### Computed mean nearest-neighbour distance and formation energy for a set of crystals that contain iridium

The table below lists the mean nearest-neighbour distance and formation energy of 7 crystals that contain iridium. All values were calculated with PET-OMat-S in UPET 0.3.1.

| crystal | mean nearest-neighbour distance (Å) | formation energy (eV/atom) |
|---|---|---|
| AgRhIr2 (P3m1) | 2.710 | 0.15 |
| CuIrWMo (Pmm2) | 2.709 | -0.02 |
| Ir5Ru (C2/m) | 2.716 | -0.02 |
| Al6CuIr (P-6m2) | 2.518 | -0.30 |
| Al3NiCuIr (Cmcm) | 2.485 | -0.46 |
| Ni6Ir2Si3Ge (Pm) | 2.335 | -0.47 |
| NiPt6IrSi8 (Cm) | 2.400 | -0.66 |

The formation energy ranges from -0.66 eV/atom for NiPt6IrSi8 to 0.15 eV/atom for AgRhIr2. The formation energy and the mean nearest-neighbour distance mostly move in the same direction. A crystal with a higher formation energy usually also has a larger mean nearest-neighbour distance. One exception: AgRhIr2 has a higher formation energy than Ir5Ru (0.15 eV/atom against -0.02 eV/atom), while the mean nearest-neighbour distance of AgRhIr2 is smaller (2.710 Å against 2.716 Å). Averaged over the 3 crystals that contain nickel, the formation energy is -0.53 eV/atom, compared with -0.05 eV/atom for the rest.